### Calculated electron affinity and band gap of films that contain copper

The following table collects calculated values of the electron affinity and band gap for 7 films that contain copper. Each value was obtained with PBE, as implemented in GPAW.

\begin{tabular}{lrrrr}
\hline
crystal & crystal structure & film & electron affinity (eV) & band gap (eV) \\
\hline
CuBS2(110) & I-42d & 7.1 Å & 3.9 & 1.451 \\
CuCl(110) & zinc blende & 3.8 Å & 3.4 & 1.395 \\
CuInS2(110) & I-42d & 5.9 Å & 4.3 & 0.925 \\
GaCuS2(11-20) & P3m1 & 5.7 Å & 4.2 & 0.833 \\
CuAgGeSe3(010) & Cm & 6.2 Å & 4.5 & 0.560 \\
CuSe2(110) & Pa-3 & 4.4 Å & 5.1 & 0.323 \\
InCuSe2(11-20) & R3m & 8.3 Å & 4.6 & 0.264 \\
\hline
\end{tabular}

Crystals with a larger band gap tend to have a smaller electron affinity. CuBS2(110) and CuCl(110) run against this tendency. CuBS2(110) has the larger band gap (1.451 eV against 1.395 eV), yet its electron affinity is larger (3.9 eV against 3.4 eV). The band gap ranges from 0.264 eV for InCuSe2(11-20) to 1.451 eV for CuBS2(110).